The table lists the effective electron mass, formation energy and minimum direct gap of 8 crystals of space group P4/mmm, calculated with PBE in SIESTA 5.4.2. The mean atomic mass follows directly from the formula of each crystal and is not a calculated result.

```
crystal      electron mass (mₑ)  mean atomic mass (u)  formation energy (eV/atom)  minimum direct gap (eV)
La2LuScO6                  0.93                  59.4                       -3.30                    1.446
CsCa2Nb3O10                0.46                  40.7                       -2.87                    2.017
HfAl2GeO6                  0.43                  40.1                       -2.38                    2.447
BaHfAl2O6                  0.55                  46.6                       -2.88                    2.498
LuAl2BiO6                  0.33                  53.4                       -2.68                    2.676
La2ScAlO6                  0.63                  44.6                       -3.39                    2.938
Ca2Hf3PbO9                 0.76                  64.5                       -3.07                    2.941
BaSrHf2O6                  0.47                  67.8                       -3.53                    3.880
```

Of the crystals listed, HfAl2GeO6 has the highest formation energy, at -2.38 eV/atom, and BaSrHf2O6 the lowest, at -3.53 eV/atom. The effective electron mass and the formation energy tend to move in opposite directions, a larger effective electron mass usually being accompanied by a lower formation energy. An exception is seen for Ca2Hf3PbO9 and BaSrHf2O6: Ca2Hf3PbO9 has the larger effective electron mass of the two (0.76 mₑ against 0.47 mₑ), yet its formation energy is higher (-3.07 eV/atom against -3.53 eV/atom).